Crystals of space group Cmc2_1: minimum direct gap, Poisson's ratio and maximum zone-centre phonon frequency without LO shift

We ran PBEsol calculations in the unnamed plane-wave code on 13 crystals of space group Cmc2_1, and what you see in the table are the resulting minimum direct gap, Poisson's ratio and maximum zone-centre phonon frequency without LO shift.

| crystal | minimum direct gap (eV) | Poisson's ratio | max. phonon at Γ, no LO shift (cm⁻¹) |
|---|---|---|---|
| LuTaO4 | 3.84 | 0.2479 | 910.64 |
| Mg2CdSeS2 | 2.28 | 0.3641 | 341.64 |
| Ti2N2O | 2.19 | 0.3756 | 869.71 |
| Ag2SiSe3 | 0.67 | 0.3738 | 437.85 |
| Sr2MgSb2 | 1.00 | 0.2525 | 253.48 |
| SrZnF4 | 4.66 | 0.3321 | 467.22 |
| InB2N3 | 0.87 | 0.2572 | 1034.55 |
| MgZrTiO5 | 3.39 | 0.3190 | 742.10 |
| Ge2As2O | 0.79 | 0.2097 | 626.81 |
| Al3P2N | 1.99 | 0.2878 | 627.84 |
| Mg2AsN3 | 2.79 | 0.2778 | 819.28 |
| Ag2SiTe3 | 0.52 | 0.3575 | 359.69 |
| Ga2BP3 | 1.40 | 0.2215 | 702.23 |

Among these crystals, Ti2N2O has the highest Poisson's ratio, 0.3756, while Ge2As2O has the lowest, 0.2097. So here the Poisson's ratio doesn't follow the maximum zone-centre phonon frequency without LO shift in any obvious way. For Ge2As2O and Al3P2N the maximum zone-centre phonon frequency without LO shift hardly differs (626.81 cm⁻¹ and 627.84 cm⁻¹), while the Poisson's ratio clearly does (0.2097 and 0.2878).